Density of states near the Fermi level and Fermi velocity of crystals that contain aluminium

For 14 crystals that contain aluminium the table gives density of states near the Fermi level and Fermi velocity. The numbers were calculated with PBEsol, run in PySCF 2.15.1. Unlike the other columns, the mean atomic mass is fixed by the formula rather than calculated.

\begin{tabular}{lrrrr}
\hline
crystal & structure & DOS within 0.2 eV of the Fermi level (states/eV per atom) & mean Fermi velocity (×10⁵ m/s) & mean atomic mass (u) \\
\hline
AlCuIr2 & P3m1 & 0.8 & 2.892 & 118.74 \\
TiAl2Rh & P-6m2 & 0.8 & 3.412 & 51.19 \\
AlPt3 & Cu3Au type & 0.6 & 3.806 & 153.06 \\
Al2CoRu & P4/mmm & 0.6 & 4.111 & 53.49 \\
TiAl2Ag & P-6m2 & 0.5 & 3.995 & 52.43 \\
TiAl2Cu & P-6m2 & 0.4 & 4.022 & 41.34 \\
Al2PtRh & P4/mmm & 0.4 & 6.066 & 87.99 \\
AlAs & rock salt & 0.4 & 7.702 & 50.95 \\
AlCuPt2 & P3m1 & 0.4 & 6.172 & 120.17 \\
AlAg & R-3m & 0.3 & 9.472 & 67.43 \\
ScAl3 & Cu3Au type & 0.3 & 7.158 & 31.48 \\
Al2Au & antifluorite & 0.3 & 11.128 & 83.64 \\
AlCuAg2 & P3m1 & 0.3 & 8.597 & 76.57 \\
AlAu2Sn & P-6m2 & 0.3 & 11.101 & 134.91 \\
\hline
\end{tabular}

The highest Fermi velocity belongs to Al2Au, at 11.128 ×10⁵ m/s, and the lowest Fermi velocity to AlCuIr2, at 2.892 ×10⁵ m/s. Crystals with a higher density of states near the Fermi level tend to have a lower Fermi velocity, though not in every case. The trend fails for Al2CoRu and TiAl2Ag. Al2CoRu leads in density of states near the Fermi level, 0.6 states/eV per atom to 0.5 states/eV per atom, and yet its Fermi velocity of 4.111 ×10⁵ m/s is higher than the 3.995 ×10⁵ m/s of TiAl2Ag. The 3 crystals that contain titanium have a mean Fermi velocity of 3.810 ×10⁵ m/s. For the others it is 7.110 ×10⁵ m/s.